The density, volume per atom and elastic constant C44 of 9 crystals with the bcc structure follow, all computed in VASP with optB86b-vdW.

```
crystal  density (g/cm³)  volume per atom (Å³)  C44 (GPa)
Na                  1.05                  36.5          6
Ti                  4.75                  16.7         38
In                  7.11                  26.8         10
Nb                  8.56                  18.0         18
Mn                  8.59                  10.6        124
Ag                 10.39                  17.2         63
Ta                 16.75                  17.9         79
Au                 18.69                  17.5         65
W                  19.30                  15.8        142
```

Of all entries, W has the highest elastic constant C44, 142 GPa, and Na the lowest, 6 GPa. As a rule, where the elastic constant C44 is higher, the density is higher too. Compare Mn with Au: the elastic constant C44 of Mn is higher at 124 GPa (against 65 GPa), but its density of 8.59 g/cm³ is lower than the 18.69 g/cm³ of Au.